Calculated band gap and formation energy for crystals of space group P2/m

For 12 crystals of space group P2/m, the table gives band gap and formation energy. Everything in it was computed with PBE+D3(BJ) in Quantum ESPRESSO 7.5. The values for mean atomic mass follow from the formula alone and weren't calculated. Whether each of these crystals can actually be made isn't something these calculations reveal, and some of them exist only on paper.

```json
[
  {"crystal": "Sb4Te5Se", "band gap (eV)": 0.0, "mean atomic mass (u)": 120.40, "formation energy (eV/atom)": -0.15},
  {"crystal": "Bi2Sb2Te5Se", "band gap (eV)": 0.0, "mean atomic mass (u)": 137.85, "formation energy (eV/atom)": -0.19},
  {"crystal": "GeSnSe4", "band gap (eV)": 0.0, "mean atomic mass (u)": 84.54, "formation energy (eV/atom)": -0.24},
  {"crystal": "BiSbTe2Se", "band gap (eV)": 0.0, "mean atomic mass (u)": 132.98, "formation energy (eV/atom)": -0.24},
  {"crystal": "Bi2Te2Se", "band gap (eV)": 0.3, "mean atomic mass (u)": 150.43, "formation energy (eV/atom)": -0.27},
  {"crystal": "Sb4Se3S3", "band gap (eV)": 0.0, "mean atomic mass (u)": 82.01, "formation energy (eV/atom)": -0.30},
  {"crystal": "Bi2SeS2", "band gap (eV)": 0.3, "mean atomic mass (u)": 112.21, "formation energy (eV/atom)": -0.46},
  {"crystal": "CuBiH4O4", "band gap (eV)": 0.0, "mean atomic mass (u)": 34.06, "formation energy (eV/atom)": -0.81},
  {"crystal": "SnPb3I8", "band gap (eV)": 2.0, "mean atomic mass (u)": 146.29, "formation energy (eV/atom)": -0.91},
  {"crystal": "GaCuH4O4", "band gap (eV)": 0.0, "mean atomic mass (u)": 20.13, "formation energy (eV/atom)": -0.97},
  {"crystal": "CaCdI4", "band gap (eV)": 2.3, "mean atomic mass (u)": 110.01, "formation energy (eV/atom)": -1.40},
  {"crystal": "CaZnCl4", "band gap (eV)": 3.8, "mean atomic mass (u)": 41.21, "formation energy (eV/atom)": -1.86}
]
```

There is a general tendency for the band gap to be smaller where the formation energy is higher, with some exceptions. A case that breaks the pattern is Bi2Te2Se. Its formation energy is higher than that of GaCuH4O4 (-0.27 eV/atom vs. -0.97 eV/atom), and still its band gap is larger, 0.3 eV against 0.0 eV for GaCuH4O4. Of all the crystals listed, Sb4Te5Se has the highest formation energy and CaZnCl4 the lowest formation energy: -0.15 eV/atom and -1.86 eV/atom, respectively. Taking the 7 crystals that contain selenium as one group, their mean formation energy is -0.26 eV/atom, while the other crystals average -1.19 eV/atom.